Crystals that contain tellurium: minimum direct gaps

This table gives calculated minimum direct gaps for 13 crystals that contain tellurium. The method is LDA, and the calculations were done in GPAW. The mean atomic mass is not a calculated result. It follows from the chemical formula.

| crystal | minimum direct gap (eV) | mean atomic mass (u) |
|---|---|---|
| SiTe2O6 (P2_1/c) | 3.62 | 42.1 |
| Na2Te (antifluorite) | 2.06 | 57.9 |
| Na2Te (P6_3/mmc) | 0.98 | 57.9 |
| BiTeCl (P6_3mc) | 0.97 | 124.0 |
| Zn2TeSe (P-4m2) | 0.95 | 84.3 |
| YBiTe3 (R3m) | 0.87 | 136.1 |
| GePbTe2 (R3m) | 0.49 | 133.8 |
| AlSbTeSe2 (R3m) | 0.42 | 86.9 |
| InTe (P6_3/mmc) | 0.29 | 121.2 |
| GeSnTe2 (R3m) | 0.27 | 111.6 |
| In4TeSe2S (P3m1) | 0.26 | 97.1 |
| SnPbTe2 (R-3m) | 0.17 | 145.3 |
| TlBiTeSe (R3m) | 0.16 | 155.0 |

The minimum direct gap mostly runs against the mean atomic mass. A higher mean atomic mass usually comes with a smaller minimum direct gap. YBiTe3 and In4TeSe2S go against this. Although YBiTe3 has the higher mean atomic mass of the two (136.1 u and 97.1 u), its minimum direct gap of 0.87 eV is larger than the 0.26 eV of In4TeSe2S. BiTeCl and AlSbTeSe2 form a further exception. For BiTeCl the mean atomic mass is 124.0 u and for AlSbTeSe2 it is 86.9 u, so BiTeCl has the higher mean atomic mass. Even so, the minimum direct gap of BiTeCl, 0.97 eV, is larger than that of AlSbTeSe2, 0.42 eV. The minimum direct gap is largest for SiTe2O6, at 3.62 eV, and smallest for TlBiTeSe, at 0.16 eV.